**Calculated elastic constant C44 and lattice parameter a for crystals of space group P3m1 that contain selenium**

All values in the following table come from PBEsol calculations in VASP and give the elastic constant C44 and lattice parameter a of 10 crystals of space group P3m1 that contain selenium.

```
crystal      C44 (GPa)  a (Å)
Pb4TeSeS2           10  5.095
Mg3Cd3Te5Se         11  4.527
Cd3HgTeSe3          12  4.386
Mg2Cd2TeSe3         12  4.343
Cd2HgSe3            13  4.323
MgCd2Se3            13  4.276
MgCd3Se2S2          14  4.196
Mg3HgSeS3           14  4.110
BeCd2Se3            16  4.061
Be5CdSe6            32  3.705
```

Sorting the table by elastic constant C44 shows the lattice parameter a mostly falling, so crystals with a higher elastic constant C44 usually have a smaller lattice parameter a. Averaged over the 4 crystals that contain tellurium, the elastic constant C44 is 11 GPa, compared with 17 GPa for the rest.